### Calculated defect formation energy, maximum shift of a host atom and outward shift of the neighbours of point defects in crystals that contain phosphorus

The table below lists the calculated defect formation energy, maximum shift of a host atom and outward shift of the neighbours of 18 point defects in crystals that contain phosphorus. All values were obtained with SevenNet-0 in SevenNet 0.13.0.

| crystal | crystal structure | defect | defect formation energy (eV) | max. shift of a host atom (Å) | mean outward shift of neighbours (Å) |
|---|---|---|---|---|---|
| Al3GaP4 | Cm | P vacancy (site 2 of 4), cell of 31 atoms | 3.50 | 0.7 | -0.130 |
| Al4AsP3 | Amm2 | As vacancy, −1% biaxial strain in the (001) plane, cell of 31 atoms | 3.39 | 0.5 | -0.396 |
| GaBP2 | R3m | P vacancy (next to 3 B and 1 Ga), +1% biaxial strain in the (0001) plane, cell of 27 atoms | 2.15 | 0.5 | 0.332 |
| Al3B2AsP4 | R3m | P vacancy (site 3 of 4), cell of 39 atoms | 1.99 | 0.4 | 0.437 |
| Ga4As3P | P-43m | As vacancy, cell of 31 atoms | 2.53 | 0.4 | -0.376 |
| Al2AsP | R3m | Al vacancy (next to 3 As and 1 P), +1% biaxial strain in the (0001) plane, cell of 63 atoms | 2.64 | 0.3 | -0.282 |
| In3AsP2 | I-4m2 | In vacancy (next to 4 P), cell of 29 atoms | 2.55 | 0.3 | -0.289 |
| NbP | I4_1md | Nb-on-P antisite, +1% biaxial strain in the (001) plane, cell of 36 atoms | 5.53 | 0.3 | 0.124 |
| GaP | R-3m | Ga vacancy, cell of 27 atoms | 1.04 | 0.2 | -0.053 |
| GaInSbP | P222_1 | In-on-Sb antisite, cell of 32 atoms | 0.75 | 0.2 | -0.012 |
| WP | WC type | P-on-W antisite, cell of 36 atoms | 0.21 | 0.1 | 0.047 |
| Ga2In2AsPN2 | Pm | As-on-In antisite (site 4 of 4), cell of 24 atoms | 1.36 | 0.1 | 0.068 |
| NaLiAsPN4 | I-4 | Li vacancy, cell of 31 atoms | 3.23 | 0.1 | 0.059 |
| AlGa2Sb2P | P3m1 | Al-on-Sb antisite (next to 1 Al and 3 Ga), cell of 24 atoms | 0.89 | 0.1 | -0.077 |
| BP | wurtzite | B vacancy, cell of 35 atoms | 1.96 | 0.1 | -0.071 |
| Al12Sb2AsP9 | Cm | P-on-Al antisite (site 8 of 8), cell of 24 atoms | 1.98 | 0.1 | -0.014 |
| AlGa2P3 | I-4m2 | Ga-on-Al antisite, cell of 30 atoms | 0.46 | 0.0 | 0.014 |
| TaNbP4 | Cm | Ta-on-Nb antisite, cell of 36 atoms | 0.11 | 0.0 | -0.003 |

As a rule, though not without exceptions, a higher defect formation energy goes along with a larger maximum shift of a host atom in this set. The trend does not hold for the Li vacancy in NaLiAsPN4 and the P vacancy in Al3B2AsP4. Although the defect formation energy of the Li vacancy in NaLiAsPN4, 3.23 eV, is higher than that of the P vacancy in Al3B2AsP4, 1.99 eV, its maximum shift of a host atom is smaller, at 0.1 Å against 0.4 Å. Among these crystals, the Nb-on-P antisite in NbP has the highest defect formation energy at 5.53 eV, while the Ta-on-Nb antisite in TaNbP4 has the lowest at 0.11 eV.

All defects considered are neutral, with energies given for atoms exchanged with the pure elements.